### Table of energy above the bulk, mean nearest-neighbour distance and minimum direct gap, sheets that contain arsenic

Scope: 7 sheets that contain arsenic. Quantities: energy above the bulk, mean nearest-neighbour distance and minimum direct gap. All were calculated with r2SCAN+D3(BJ) in VASP.

```
crystal            form  energy above the bulk (J/m²)  mean nearest-neighbour distance (Å)  minimum direct gap (eV)
WAsBr      single layer                         0.623                               2.5798                      1.0
As2Te3     single layer                         0.414                               2.6980                      0.9
As2Se3         2 layers                         0.412                               2.4770                      1.0
GeAs       single layer                         0.359                               2.4392                      1.9
TiZnAs2S8  single layer                         0.282                               2.1978                      0.7
As2O3          3 layers                         0.210                               1.7820                      4.0
SbAsI6         2 layers                         0.201                               2.8572                      2.3
```

The mean nearest-neighbour distance ranges from 1.7820 Å for As2O3 to 2.8572 Å for SbAsI6. The energy above the bulk does not follow the mean nearest-neighbour distance in any clear way in this set.